**Computed volume per atom and density of crystals that contain antimony**

Here we turn to 13 crystals that contain antimony. Their volume per atom and density, as listed in the table, come from calculations with revPBE+D3(BJ) performed in SIESTA. Only the mean atomic mass is independent of the calculations. It is obtained from the formula of each crystal.

| crystal | mean atomic mass (u) | volume per atom (Å³) | density (g/cm³) |
|---|---|---|---|
| Ga3SbP2 (P3m1) | 65.5 | 22.995 | 4.73 |
| Ga3SbAsP (Imm2) | 72.8 | 23.928 | 5.05 |
| Ga3SbAs2 (Imm2) | 80.1 | 25.028 | 5.32 |
| Al2In2Sb2AsP (Pm) | 79.1 | 27.713 | 4.74 |
| AlInSbAs (Pm) | 84.6 | 28.575 | 4.92 |
| In3SbAsP (Imm2) | 95.4 | 29.537 | 5.36 |
| In2SbP (P-4m2) | 95.6 | 30.033 | 5.29 |
| BiSbTe2Se (R3m) | 133.0 | 30.845 | 7.16 |
| Sb2Te3 (Pnma) | 125.3 | 31.230 | 6.66 |
| Cs2AgSbCl6 (Fm-3m) | 70.8 | 31.423 | 3.74 |
| GaInSb2 (R3m) | 107.0 | 32.063 | 5.54 |
| In4Sb3P (P-43m) | 106.9 | 32.432 | 5.48 |
| InSb (zinc blende) | 118.3 | 34.981 | 5.62 |

Where the volume per atom is larger, the mean atomic mass is usually higher too. The tendency is not without exceptions. Thus Cs2AgSbCl6 has a larger volume per atom than AlInSbAs (31.423 Å³ against 28.575 Å³), yet its mean atomic mass is lower: 70.8 u compared with 84.6 u. A further exception is provided by In4Sb3P and BiSbTe2Se. Although In4Sb3P has the larger volume per atom (32.432 Å³ against 30.845 Å³), its mean atomic mass is lower than that of BiSbTe2Se (106.9 u against 133.0 u). Taken together, the 4 crystals that contain gallium reach a mean volume per atom of 26.004 Å³. For the remaining crystals the mean is 30.752 Å³.